### Effective electron mass and minimum direct gap of crystals that contain scandium

CP2K was used with rev-vdW-DF2 to calculate effective electron mass and minimum direct gap. The calculations cover 10 crystals that contain scandium. The table below gives the results. PBE was used for an earlier relaxation of the crystal structures. The mean atomic mass is fixed by the composition. The calculations play no part in it.

```
crystal       structure  electron mass (mₑ)  mean atomic mass (u)  minimum direct gap (eV)
YSc3Al4N8          R-3m                0.36                 27.73                      0.7
Sc4InN5            Immm                0.31                 36.47                      0.8
Sc3Al4InN8         R-3m                0.45                 29.35                      1.4
Sc2GaInCd2O8       C2/m                0.25                 44.80                      1.8
ScBN2            Pna2_1                0.99                 20.95                      1.9
ScInN2           Pna2_1                0.50                 46.95                      2.1
Sc3InN4           P-43m                0.32                 38.21                      2.1
ScAl2InN4          R-3m                0.46                 33.72                      2.3
ScTaN2F2          P-4m2                1.04                 48.65                      2.6
Sc2Si2O7           C2/m                2.04                 23.46                      4.5
```

Crystals with a larger minimum direct gap mostly have a larger effective electron mass as well. The tendency does not hold for every pair. For Sc2GaInCd2O8, the minimum direct gap is larger than for YSc3Al4N8 (1.8 eV and 0.7 eV), but the effective electron mass is smaller (0.25 mₑ and 0.36 mₑ). For Sc2Si2O7, the minimum direct gap is 4.5 eV. No other crystal in the table reaches this value. At the other end, YSc3Al4N8 has the smallest minimum direct gap, 0.7 eV.